Calculated maximum atomic spin moment, distance to the site's neighbours and gap between filled and empty levels of silicon-doped crystals

The table lists maximum atomic spin moment, distance to the site's neighbours and gap between filled and empty levels for 10 silicon-doped crystals, calculated with r2SCAN+D3(BJ) in the unnamed plane-wave code.

<table>
<tr><th>crystal</th><th>crystal structure</th><th>defect</th><th>max. spin moment of an atom (μB)</th><th>mean distance to neighbours (Å)</th><th>gap between filled and empty levels (eV)</th></tr>
<tr><td>AsPO4</td><td>Pnma</td><td>Si-doped, cell of 48 atoms</td><td>0.604</td><td>1.6248</td><td>0.833</td></tr>
<tr><td>Sb2S3</td><td>Pnma</td><td>Si-doped, cell of 40 atoms</td><td>0.262</td><td>2.1578</td><td>0.941</td></tr>
<tr><td>ZnGeN2</td><td>Pna2_1</td><td>Si-doped, cell of 32 atoms</td><td>0.245</td><td>2.2485</td><td>0.707</td></tr>
<tr><td>SrTiO3</td><td>I4/mcm</td><td>Si-doped, cell of 40 atoms</td><td>0.638</td><td>2.3363</td><td>0.542</td></tr>
<tr><td>ZrZnN2</td><td>P3m1</td><td>Si-doped, cell of 36 atoms</td><td>0.268</td><td>2.5036</td><td>0.537</td></tr>
<tr><td>TiPBr</td><td>P3m1</td><td>Si-doped, cell of 27 atoms</td><td>0.169</td><td>2.5280</td><td>0.000</td></tr>
<tr><td>BaHfN2</td><td>P4/nmm</td><td>Si-doped, cell of 32 atoms</td><td>0.331</td><td>2.5283</td><td>0.000</td></tr>
<tr><td>YScInN3</td><td>I4mm</td><td>Si-doped, cell of 30 atoms</td><td>0.274</td><td>2.5883</td><td>0.281</td></tr>
<tr><td>HfS3</td><td>P2_1/m</td><td>Si-doped, cell of 32 atoms</td><td>0.619</td><td>2.7764</td><td>0.393</td></tr>
<tr><td>Bi2Te2S</td><td>R-3m</td><td>Si-doped, cell of 35 atoms</td><td>0.274</td><td>2.9719</td><td>0.226</td></tr>
</table>

Where the gap between filled and empty levels is larger, the distance to the site's neighbours is usually smaller. Compared with Si-doped TiPBr, Si-doped HfS3 has a larger gap between filled and empty levels (0.393 eV, 0.000 eV) and still a larger distance to the site's neighbours (2.7764 Å, 2.5280 Å).